For 10 crystals of space group C2/m, we calculated the band gaps with HSE06 in VASP, and the results are collected below. For the structures, we used geometries relaxed with PBE+D3(BJ). The mean atomic mass was worked out from the formula of each crystal, not from the calculations.

\begin{tabular}{lrr}
\hline
crystal & band gap (eV) & mean atomic mass (u) \\
\hline
TaCl4 & 2.1 & 65 \\
HfSeS & 1.1 & 97 \\
Li2N3 & 0.0 & 11 \\
AlCl3 & 6.6 & 33 \\
AlCuI4 & 1.4 & 100 \\
GeP & 0.8 & 52 \\
CaZnBr4 & 4.2 & 71 \\
ZnPTe3 & 0.8 & 96 \\
Li2P3 & 1.5 & 21 \\
Li2As3 & 1.2 & 48 \\
\hline
\end{tabular}

The table shows no clear relationship between the band gap and the mean atomic mass. The band gap is largest for AlCl3 and smallest for Li2N3, at 6.6 eV and 0.0 eV respectively. The series Li2N3 0.0 eV, Li2P3 1.5 eV, Li2As3 1.2 eV changes a single element down a group, but the band gap does not move in one direction along it.